### How films that contain cobalt differ in density of states near the Fermi level and work function

None of the values below were measured. The density of states near the Fermi level and work function of these 19 films that contain cobalt were calculated with PBE in VASP.

| crystal | crystal structure | film | DOS within 0.2 eV of the Fermi level (states/eV per atom) | work function (eV) |
|---|---|---|---|---|
| CoPtSi2(001) | P2_1 | 14.4 Å | 0.36 | 4.98 |
| CoNiSi4(100) | Pmmn | 3.8 Å | 0.44 | 4.61 |
| Al5GaCo(001) | – | 13 Å, Ga at the surface | 0.45 | 4.12 |
| CoCuSi2(010) | – | 12 Å, Cu at the surface | 0.50 | 3.99 |
| Al3CoNi2(010) | Cmmm | 12.3 Å | 0.57 | 4.84 |
| SrCoNiAs2(100) | I-4m2 | 4.0 Å | 0.64 | 4.50 |
| Co3Pd2Si5(110) | – | 10 Å, Pd at the surface | 0.65 | 4.94 |
| CoPdAs(010) | Pnma | 7.4 Å | 0.73 | 4.64 |
| TiCo6Ge6(10-11) | P6/mmm | 11.4 Å | 0.74 | 4.81 |
| VCoP2(11-20) | P6_3/mmc | 8.2 Å | 0.75 | 5.00 |
| Ga2Co(001) | P4/mmm | 5.7 Å | 0.76 | 4.31 |
| CoGe(110) | C2/m | 7.1 Å | 0.77 | 4.66 |
| ZnCo(10-10) | NiAs type | 9.0 Å | 0.91 | 4.46 |
| CoAu(110) | P4/mmm | 3.9 Å | 1.10 | 5.07 |
| AlCo2Cu2(001) | I4/mmm | 14.6 Å | 1.11 | 4.46 |
| FeCoNi(11-20) | P3m1 | 6.3 Å | 1.22 | 4.31 |
| Fe3Co5W2(010) | – | 10 Å, W at the surface | 1.23 | 4.80 |
| Co2Rh3Ir(100) | – | 13 Å, Co at the surface | 1.38 | 4.69 |
| TaCo2(10-10) | P6_3/mmc | 12.4 Å | 1.42 | 4.29 |

TaCo2(10-10) tops the list for density of states near the Fermi level with 1.42 states/eV per atom, while CoPtSi2(001) comes last with 0.36 states/eV per atom. Knowing the work function of a crystal here says little about its density of states near the Fermi level. Split the table in two. The 4 crystals that contain silicon average 0.49 states/eV per atom in density of states near the Fermi level, the remainder 0.92 states/eV per atom. With a work function of 4.81 eV against 4.80 eV, TiCo6Ge6(10-11) and Fe3Co5W2(010) are close in that respect. Their densities of states near the Fermi level are not, at 0.74 states/eV per atom and 1.23 states/eV per atom.